### Computed density and mean nearest-neighbour distance across crystals of three elements

Listed are 7 crystals of three elements together with their density and mean nearest-neighbour distance. The numbers come from calculations with PET-OMat-S, run in UPET.

| crystal | density (g/cm³) | mean nearest-neighbour distance (Å) |
|---|---|---|
| BaCa3O4 (C2/m) | 4.12 | 2.4101 |
| Ta4FeS8 (F-43m) | 6.83 | 2.3828 |
| Al2Ni3Ag3 (Pmm2) | 8.12 | 2.6292 |
| CoIrSi2 (P2_1) | 10.36 | 2.3710 |
| Hf2VC3 (P-3m1) | 10.87 | 2.2256 |
| Th2CoN3 (Immm) | 11.09 | 2.1327 |
| ZrHf7C8 (C2/m) | 11.84 | 2.3204 |

Looking down the table, you will see that a smaller mean nearest-neighbour distance mostly comes with a higher density, although not in every case. The trend does not hold for Al2Ni3Ag3 compared with BaCa3O4. Although Al2Ni3Ag3 has the higher density, 8.12 g/cm³ against 4.12 g/cm³, its mean nearest-neighbour distance of 2.6292 Å is larger than the 2.4101 Å of BaCa3O4. The highest density in the table belongs to ZrHf7C8, at 11.84 g/cm³. At the other end, BaCa3O4 has the lowest density, at 4.12 g/cm³.